Here we have 7 crystals that contain hafnium, and the table gives their band gaps as we calculate them with TPSS in VASP 6.6.1. The geometry comes from another method: we relax each crystal structure with PBE before computing anything else. We work out the mean atomic mass from the formula, so it isn't a result of the calculations.

```json
[
  {"crystal": "ZrHfH2 (Pmm2)", "mean atomic mass (u)": 67.9, "band gap (eV)": 0.00},
  {"crystal": "Hf2Ti2C3N (R3m)", "mean atomic mass (u)": 62.8, "band gap (eV)": 0.00},
  {"crystal": "Hf3NbN4 (Pm-3m)", "mean atomic mass (u)": 85.6, "band gap (eV)": 0.00},
  {"crystal": "ZrHf2TiS8 (C222)", "mean atomic mass (u)": 62.7, "band gap (eV)": 0.21},
  {"crystal": "HfO2 (Pbca)", "mean atomic mass (u)": 70.2, "band gap (eV)": 4.06},
  {"crystal": "ZrHfO4 (P2_1/m)", "mean atomic mass (u)": 55.6, "band gap (eV)": 4.39},
  {"crystal": "HfO2 (Pca2_1)", "mean atomic mass (u)": 70.2, "band gap (eV)": 4.44}
]
```

Averaging the band gap over the 3 crystals that contain oxygen gives 4.30 eV. Over the remaining crystals it gives 0.05 eV. Sorting by mean atomic mass doesn't sort the crystals by band gap in any clear way.